For 16 crystals of two elements, Fermi velocity and density of states near the Fermi level were computed using LDA (VWN) in FLEUR MaX-R8.1, and the results are collected below. Structures used here were first relaxed at the PBEsol level.

| crystal | structure | mean Fermi velocity (×10⁵ m/s) | DOS within 0.2 eV of the Fermi level (states/eV per atom) |
|---|---|---|---|
| NiPd | WC type | 2.033 | 2.0 |
| NiAg | P4/mmm | 2.506 | 1.5 |
| NbCo3 | Cu3Au type | 2.648 | 1.0 |
| YZn | CsCl type | 2.839 | 1.2 |
| TiAl | NiAs type | 3.011 | 1.2 |
| TiCo | CsCl type | 3.158 | 1.4 |
| BeCo | CsCl type | 3.546 | 0.9 |
| ZrAg | P4/nmm | 4.790 | 0.6 |
| FePt | P4/mmm | 4.850 | 0.7 |
| PtTe2 | CdI2 type | 5.804 | 0.4 |
| ScNi | CsCl type | 6.142 | 0.6 |
| WB | Cmcm | 6.554 | 0.4 |
| ZrRu | CsCl type | 6.859 | 0.3 |
| TiN | rock salt | 7.248 | 0.4 |
| InP | rock salt | 7.601 | 0.5 |
| Cd3Ni | Cu3Au type | 8.523 | 0.4 |

A higher density of states near the Fermi level tends to come with a lower Fermi velocity in this set. TiCo and NbCo3 go against this: TiCo has the higher density of states near the Fermi level (1.4 states/eV per atom against 1.0 states/eV per atom), yet its Fermi velocity is higher, 3.158 ×10⁵ m/s against 2.648 ×10⁵ m/s. Likewise for InP against PtTe2: the density of states near the Fermi level of InP is higher, 0.5 states/eV per atom against 0.4 states/eV per atom, yet its Fermi velocity is higher, 7.601 ×10⁵ m/s against 5.804 ×10⁵ m/s. The 3 crystals that contain cobalt have a mean Fermi velocity of 3.117 ×10⁵ m/s. The others average 5.289 ×10⁵ m/s. Of all entries, Cd3Ni has the highest Fermi velocity (8.523 ×10⁵ m/s) and NiPd the lowest (2.033 ×10⁵ m/s).